For 10 crystals that contain gallium, the density and volume per atom were computed at the RPBE level with GPAW 26.7.0. The results are collected in the table. Mean atomic masses are obtained from the formulas alone and were not calculated.

| crystal | structure | density (g/cm³) | mean atomic mass (u) | volume per atom (Å³) |
|---|---|---|---|---|
| GaAlN2 | Pmn2_1 | 4.45 | 31 | 11.63 |
| GaAlN2 | P3m1 | 4.44 | 31 | 11.65 |
| AlGaNi2 | P4/mmm | 7.06 | 54 | 12.59 |
| GaInN2 | P3m1 | 6.15 | 53 | 14.35 |
| Y2GaN3 | P3m1 | 4.81 | 48 | 16.67 |
| ScAlGaBP4 | Pm | 2.90 | 35 | 19.77 |
| Al3GaAs2P2 | Fmm2 | 3.30 | 45 | 22.80 |
| Ga2AsP | R3m | 4.39 | 61 | 23.20 |
| AlGa2SbP2 | P3m1 | 3.96 | 58 | 24.48 |
| GaInAsP | R3m | 4.66 | 73 | 25.87 |

- Crystals with a higher mean atomic mass tend to have a larger volume per atom as well.
- Against this trend, the volume per atom of AlGaNi2 (12.59 Å³) is smaller than that of ScAlGaBP4 (19.77 Å³), even though the mean atomic mass of AlGaNi2 (54 u) is higher than that of ScAlGaBP4 (35 u).
- A further exception is given by GaInN2 and Al3GaAs2P2. The mean atomic mass of GaInN2 (53 u) is higher than that of Al3GaAs2P2 (45 u), yet the volume per atom of GaInN2 (14.35 Å³) is smaller than that of Al3GaAs2P2 (22.80 Å³).
- The largest volume per atom in the table is found for GaInAsP (25.87 Å³), the smallest for GaAlN2 (Pmn2_1) (11.63 Å³).
- A mean volume per atom of 23.22 Å³ is found for the 5 crystals that contain phosphorus, compared with 13.38 Å³ for the remainder.

Slightly too low densities are usually obtained with RPBE, since its volumes are slightly larger than measured.